## Crystals of space group Cmmm and their calculated maximum atomic spin moment and volume per atom

For 10 crystals of space group Cmmm, we calculated the maximum atomic spin moment and volume per atom with PBE, using VASP. The results are collected in the table below.

```
crystal      max. spin moment of an atom (μB)  volume per atom (Å³)
Cr2SO9                                   0.31                  11.9
Sr3TiRu2O9                               1.26                  12.4
Lu5Mn2C7                                 0.83                  12.8
SrNi4PbO6                                0.36                  13.8
MgCr2Ni4Ge6                              1.87                  14.1
ScNiSi3                                  0.00                  15.3
LuCoSi3                                  0.00                  15.9
TiNiGe3                                  0.00                  16.5
LuY2Fe3Ge6                               1.79                  17.2
Na2PrTe2F                                2.01                  31.8
```

No systematic connection between the maximum atomic spin moment and the volume per atom is apparent in these results.

The volumes calculated with PBE usually exceed the measured ones slightly. The densities are correspondingly slightly too low.